### Data brief: mean nearest-neighbour distance and density of crystals of space group R-3m

Below are mean nearest-neighbour distance and density of 13 crystals of space group R-3m. None of the values is measured. They were computed in UPET 0.3.1 with PET-OMAD-S. Mean atomic mass is derived from the formula. It is not an output of the calculations.

| crystal | mean nearest-neighbour distance (Å) | density (g/cm³) | mean atomic mass (u) |
|---|---|---|---|
| MgTe2 | 2.826 | 4.8 | 93.2 |
| NaSn2As2 | 2.763 | 5.3 | 82.1 |
| Li4NCl | 2.068 | 1.7 | 12.9 |
| TiWN2 | 2.116 | 11.2 | 64.9 |
| Al7Ga | 2.838 | 3.3 | 32.3 |
| B6As | 1.783 | 3.6 | 20.0 |
| ZnPb6Se7 | 2.970 | 8.2 | 133.0 |
| Hg2TeS | 2.816 | 9.9 | 140.2 |
| GaInTe2 | 2.966 | 6.8 | 109.9 |
| BaGe3 | 2.858 | 6.1 | 88.8 |
| V3Al3N8 | 1.860 | 4.3 | 24.7 |
| KPt2S3 | 2.487 | 6.4 | 87.6 |
| AlCuTe2 | 2.775 | 6.6 | 86.4 |

The largest mean nearest-neighbour distance belongs to ZnPb6Se7, at 2.970 Å. The smallest belongs to B6As, at 1.783 Å. The trend is positive. A larger mean nearest-neighbour distance usually comes with a higher mean atomic mass. Not every pair fits. For Al7Ga, the mean nearest-neighbour distance is 2.838 Å, larger than the 2.487 Å of KPt2S3. Its mean atomic mass of 32.3 u is lower than the 87.6 u of KPt2S3. Al7Ga and BaGe3 match closely in mean nearest-neighbour distance (2.838 Å, 2.858 Å). They part clearly in mean atomic mass (32.3 u, 88.8 u).